Calculations with r2SCAN in VASP gave the density, formation energy and mean nearest-neighbour distance of the 8 crystals of four elements listed here.

```
crystal             density (g/cm³)  formation energy (eV/atom)  mean nearest-neighbour distance (Å)
Cd3Hg3Te5Se (P3m1)            6.667                       -0.39                                 2.80
Pd2Bi2TeSe (P2_1)             9.581                       -0.37                                 2.73
HfWSi2Ge2 (C2)                9.961                       -0.18                                 2.56
Al2Ga5Sb4As3 (R3m)            5.023                       -0.32                                 2.54
ZrTaV2Si8 (C222)              5.873                       -0.38                                 2.53
Co6NiPdSi8 (R3)               7.009                       -0.44                                 2.31
Ba2LuTaO6 (P4/mmm)            8.112                       -3.40                                 2.20
ZrTa3Nb2N3 (Cm)              11.576                       -1.13                                 2.15
```

The formation energy ranged from -3.40 eV/atom for Ba2LuTaO6 to -0.18 eV/atom for HfWSi2Ge2. The crystals with the larger mean nearest-neighbour distance generally also had the higher formation energy. Not every crystal followed this tendency. Cd3Hg3Te5Se, with a mean nearest-neighbour distance of 2.80 Å, had a larger mean nearest-neighbour distance than Al2Ga5Sb4As3 (2.54 Å), yet its formation energy of -0.39 eV/atom was lower than the -0.32 eV/atom of Al2Ga5Sb4As3. Taken separately, the 3 crystals that contain tantalum averaged -1.64 eV/atom in formation energy, while the others averaged -0.34 eV/atom.